## Crystals that contain copper and their calculated volume per atom, density of states near the Fermi level and formation energy

For 10 crystals that contain copper we calculated the volume per atom, density of states near the Fermi level and formation energy with r2SCAN in the unnamed code, and the table collects the results. The column with the mean atomic mass needs no calculation at all. You can read it off the formula.

| crystal | volume per atom (Å³) | DOS within 0.2 eV of the Fermi level (states/eV per atom) | formation energy (eV/atom) | mean atomic mass (u) |
|---|---|---|---|---|
| Cu8W (I4/mmm) | 12.09 | 0.44 | 0.209 | 77 |
| Cu6PtRh (P-6m2) | 12.32 | 0.52 | −0.043 | 85 |
| Cu3Pt (Pmmm) | 12.54 | 0.33 | −0.117 | 96 |
| MgNiCu (P3m1) | 13.17 | 0.60 | 0.153 | 49 |
| NiCu2Sn (Amm2) | 13.44 | 0.42 | −0.023 | 76 |
| CuIr3 (P-6m2) | 13.73 | 1.05 | 0.108 | 160 |
| CuAuO2 (R-3m) | 14.19 | 0.46 | −0.046 | 73 |
| Al6Cu3Ir (P3m1) | 14.92 | 0.16 | −0.448 | 54 |
| AlCuRh (half-Heusler) | 14.95 | 0.43 | −0.124 | 64 |
| TiTlCuN2 (P-4m2) | 16.46 | 0.22 | −0.378 | 69 |

If you sort by volume per atom, the formation energy tends to drop as you go along. It is a tendency, not a strict rule. Not every pair fits. For CuIr3 the volume per atom is 13.73 Å³ and for Cu3Pt it is 12.54 Å³, so CuIr3 is ahead there. Its formation energy, however, is higher: 0.108 eV/atom for CuIr3, −0.117 eV/atom for Cu3Pt. Take Al6Cu3Ir and AlCuRh, with volume per atom values of 14.92 Å³ and 14.95 Å³. Those are nearly the same, but the formation energy comes out as −0.448 eV/atom for Al6Cu3Ir and −0.124 eV/atom for AlCuRh.